For 15 crystals of space group Immm that contain oxygen we compute the transverse speed of sound and Poisson's ratio with SevenNet-0, using SevenNet 0.13.0, and collect the results in the table below. The mean atomic mass does not come from the calculations. It follows directly from the formula.

| crystal | transverse speed of sound (km/s) | mean atomic mass (u) | Poisson's ratio |
|---|---|---|---|
| Li2Ag2SO | 1.706 | 46.28 | 0.3782 |
| TiNbV2O8 | 3.564 | 30.89 | 0.3779 |
| Y2TaAs3O | 2.107 | 85.65 | 0.3577 |
| ZrNb2O6 | 3.185 | 41.45 | 0.3573 |
| Nb3VO8 | 3.205 | 38.14 | 0.3565 |
| Y2TaP3O | 2.567 | 66.81 | 0.3487 |
| ZrTi2RuO8 | 3.751 | 34.67 | 0.3430 |
| NbVSn2O8 | 3.235 | 42.44 | 0.3427 |
| LaScHf2O7 | 2.868 | 59.35 | 0.3221 |
| VSn3O8 | 3.407 | 44.59 | 0.3172 |
| Sc2TaNbO8 | 3.764 | 40.98 | 0.3085 |
| HfSiSn2O8 | 3.558 | 47.67 | 0.3040 |
| LuTa2AlO8 | 3.270 | 57.65 | 0.2913 |
| SiGeSn2O8 | 4.209 | 38.84 | 0.2865 |
| Sr2MnO3 | 2.946 | 46.36 | 0.2640 |

On the whole, the mean atomic mass falls as the transverse speed of sound rises, although the trend admits exceptions. HfSiSn2O8 and ZrNb2O6 depart from the trend. With a transverse speed of sound of 3.558 km/s, HfSiSn2O8 exceeds ZrNb2O6 (3.185 km/s), yet the mean atomic mass of HfSiSn2O8, 47.67 u, is higher than that of ZrNb2O6, 41.45 u. A comparison of LaScHf2O7 with Li2Ag2SO gives one more exception. The transverse speed of sound is higher for LaScHf2O7 (2.868 km/s) than for Li2Ag2SO (1.706 km/s), but the mean atomic mass is higher for LaScHf2O7 (59.35 u) than for Li2Ag2SO (46.28 u). For the transverse speed of sound, SiGeSn2O8 marks the upper end of the table at 4.209 km/s, and Li2Ag2SO marks the lower end at 1.706 km/s. A mean transverse speed of sound of 3.602 km/s characterizes the 4 crystals that contain tin, compared with 2.994 km/s for the others.